This entry collects minimum direct gaps for 11 crystals that contain barium. The values come from DD-RSH-CAM calculations carried out in VASP. The crystal structures were relaxed beforehand with HSE06. The mean atomic mass column is derived from the formula, not from the calculations.

\begin{tabular}{lrr}
\hline
crystal & minimum direct gap (eV) & mean atomic mass (u) \\
\hline
BaSe (CsCl type) & 2.51 & 108 \\
Ba2NbGaO6 (P4/mmm) & 3.48 & 53 \\
BaPb3O4 (I4mm) & 3.91 & 103 \\
BaNbNO2 (P4mm) & 4.03 & 55 \\
Ba2TaBiO6 (C2/m) & 4.31 & 76 \\
BaO2 (I4/mmm) & 5.52 & 56 \\
BaTiO3 (Amm2) & 5.55 & 47 \\
Ba2ScTaO6 (Fm-3m) & 5.89 & 60 \\
BaSnO3 (R-3) & 6.15 & 61 \\
Ba2YTaO6 (C2/m) & 6.32 & 64 \\
Ba2LaTaO6 (C2/m) & 6.37 & 69 \\
\hline
\end{tabular}

In terms of minimum direct gap, Ba2LaTaO6 comes top with 6.37 eV and BaSe bottom with 2.51 eV. Within this set, the mean atomic mass and the minimum direct gap vary largely independently of each other. Crystals that contain tantalum, of which there are 4, have a mean minimum direct gap of 5.72 eV. The rest average 4.45 eV. These calculations say nothing about whether every crystal listed can be made, and some of them exist only on paper.